**Crystals that contain silicon, calculated Poisson's ratio, elastic constant C12, elastic constant C13 and shear modulus**

This table holds calculated Poisson's ratio, elastic constant C12, elastic constant C13 and shear modulus for 9 crystals that contain silicon. The calculations used PBEsol and were run in VASP 6.6.1.

```
crystal     structure  Poisson's ratio  C12 (GPa)  C13 (GPa)  shear modulus (GPa)
Si4GeC5           I-4            0.172       92.8        132               179.42
Si2GeC          I-42d            0.208       79.9         91                96.58
NbSiBi         P4/nmm            0.216       92.2         78                88.52
YFeNiSi2        I-4m2            0.241      100.7        106                96.82
TaSi3C4          P3m1            0.267      113.1         86               117.73
SiGeSn6         P-4m2            0.273       23.1         36                25.73
Li2ZnSiS4         I-4            0.308       30.9         42                21.08
Co3PdSi3Ge         R3            0.319      144.7        147                84.18
ZrPd2Si2       I4/mmm            0.346      138.4        151                60.59
```

ZrPd2Si2 has the highest Poisson's ratio in the table, at 0.346. Si4GeC5 has the lowest, at 0.172. A higher shear modulus tends to go with a lower Poisson's ratio. This is a tendency, not a strict rule. Compare TaSi3C4 with Si2GeC. The shear modulus is 117.73 GPa for TaSi3C4 and 96.58 GPa for Si2GeC. The Poisson's ratio is 0.267 for TaSi3C4 and 0.208 for Si2GeC, so TaSi3C4 has the higher Poisson's ratio despite its higher shear modulus. The same happens for Co3PdSi3Ge and SiGeSn6. Of the two, Co3PdSi3Ge has the higher shear modulus (84.18 GPa vs. 25.73 GPa). Its Poisson's ratio is still higher (0.319 vs. 0.273). Splitting the table, the 3 crystals that contain carbon average 0.216 in Poisson's ratio. The others average 0.284.